For 10 crystals that contain aluminium, the table gives the mean nearest-neighbour distance and formation energy as PBEsol calculations in GPAW yield them.

| crystal | mean nearest-neighbour distance (Å) | formation energy (eV/atom) |
|---|---|---|
| ScAlSnPbO6 (R3) | 2.0277 | -2.33 |
| TiAl4CoNi2 (Pm) | 2.4121 | -0.30 |
| GaAlAs2 (P1) | 2.4578 | -0.36 |
| Al5NiRh2 (Pmm2) | 2.5031 | -0.57 |
| BaAl9Fe2 (P6/mmm) | 2.5221 | -0.33 |
| AlIn2As3 (C222) | 2.5246 | -0.27 |
| Al2In4SbAs5 (Cm) | 2.5330 | -0.24 |
| Al2Ir (antifluorite) | 2.5342 | -0.65 |
| AlFeBi2Se6 (R3) | 2.5781 | -0.31 |
| Al4Cu3Pt (P4/mmm) | 2.5886 | -0.38 |

The mean nearest-neighbour distance ranges from 2.0277 Å for ScAlSnPbO6 to 2.5886 Å for Al4Cu3Pt. In this set, the formation energy does not follow the mean nearest-neighbour distance in any recognizable way.